Table 1 lists the volume per atom, maximum zone-centre phonon frequency without LO shift and density of 8 crystals of four elements, calculated at the MACE-MPA-0 level with MACE 0.3.16. Unlike the other columns, the mean atomic mass is obtained from the formula rather than from the calculations.

| crystal | structure | volume per atom (Å³) | max. phonon at Γ, no LO shift (cm⁻¹) | mean atomic mass (u) | density (g/cm³) |
|---|---|---|---|---|---|
| CaLiNiP2 | I-4m2 | 15.300 | 460 | 33.5 | 3.639 |
| Ba3ZnP2Se | P4/mmm | 34.997 | 416 | 88.3 | 4.191 |
| La2Ti2SeO5 | P4/mmm | 14.748 | 602 | 53.3 | 5.996 |
| AlGa3Bi3As | Pmm2 | 30.370 | 274 | 117.3 | 6.411 |
| GaCdCuO3 | P3m1 | 11.522 | 464 | 48.9 | 7.054 |
| Sr2CaTa3O9 | Cmmm | 13.262 | 635 | 60.1 | 7.531 |
| Zr2Hf2CN3 | P3m1 | 12.244 | 631 | 74.2 | 10.060 |
| ZrNbW2N2 | Amm2 | 13.712 | 458 | 96.6 | 11.703 |

- Of all entries, Ba3ZnP2Se has the largest volume per atom (34.997 Å³) and GaCdCuO3 the smallest (11.522 Å³).
- With few exceptions, the volume per atom is smaller where the maximum zone-centre phonon frequency without LO shift is higher.
- One departure from this trend involves Sr2CaTa3O9 and GaCdCuO3: although the maximum zone-centre phonon frequency without LO shift of Sr2CaTa3O9 is higher (635 cm⁻¹ versus 464 cm⁻¹), its volume per atom, 13.262 Å³, is larger than that of GaCdCuO3, 11.522 Å³.
- For the 3 entries that contain oxygen, the mean volume per atom is 13.177 Å³, against 21.325 Å³ for the others.